## Crystals of space group P2/m: calculated mean nearest-neighbour distance and formation energy

For 12 crystals of space group P2/m, the mean nearest-neighbour distance and formation energy were calculated with PBEsol, using VASP. The results are given in the table below.

| crystal | mean nearest-neighbour distance (Å) | formation energy (eV/atom) |
|---|---|---|
| Co2CuPtO4 | 1.8956 | -0.93 |
| V3WO8 | 1.9069 | -2.37 |
| V3MoO8 | 1.9103 | -2.35 |
| HfGe2SnO8 | 1.9325 | -2.19 |
| YSc4AlN6 | 2.2092 | -1.82 |
| Zr6HfTiN8 | 2.2361 | -1.95 |
| Y2ScAlN4 | 2.2469 | -1.63 |
| Cr3CoAs4 | 2.4291 | -0.16 |
| HfTi2VSe8 | 2.5104 | -0.94 |
| Ag2Au3Pd2Si3 | 2.5377 | -0.13 |
| Ga3SbAs2 | 2.6765 | -0.01 |
| Al5Cd3 | 2.8748 | 0.14 |

As a general tendency, the mean nearest-neighbour distance is larger where the formation energy is higher. An exception is found in Co2CuPtO4 and Zr6HfTiN8: although the formation energy of Co2CuPtO4 is higher (-0.93 eV/atom against -1.95 eV/atom), its mean nearest-neighbour distance is smaller than that of Zr6HfTiN8 (1.8956 Å against 2.2361 Å). Of all crystals listed, Al5Cd3 has the largest mean nearest-neighbour distance (2.8748 Å), while Co2CuPtO4 has the smallest (1.8956 Å).